### Band gaps of crystals that contain nitrogen

The values of band gaps shown here for 7 crystals that contain nitrogen were obtained from calculations with LDA, run in Quantum ESPRESSO 7.5. Structural relaxation was carried out in advance with r2SCAN, and the values were calculated for those structures. The mean atomic mass is not a result of the calculations, but follows directly from the chemical formula.

```
crystal           band gap (eV)  mean atomic mass (u)
HfNbNO3 (P2_1)             2.50                 55.57
Hf2WMo3N6 (P3m1)           0.00                 76.06
Ge2SiN4 (Pm)               2.90                 32.77
Y2Al3N5 (Immm)             1.00                 32.88
SrCN2 (R-3m)               2.91                 31.91
AlMoN2 (P-3m1)             0.00                 37.74
ZrNb3N4 (I4/mmm)           0.00                 53.25
```

As a rule, though not without exceptions, the mean atomic mass is lower for crystals whose band gap is larger. The comparison of HfNbNO3 with AlMoN2 runs against the tendency: the band gap of HfNbNO3 is larger (2.50 eV against 0.00 eV), whereas its mean atomic mass is higher (55.57 u against 37.74 u). It is worth remembering that LDA usually gives band gaps smaller than those found by measurement.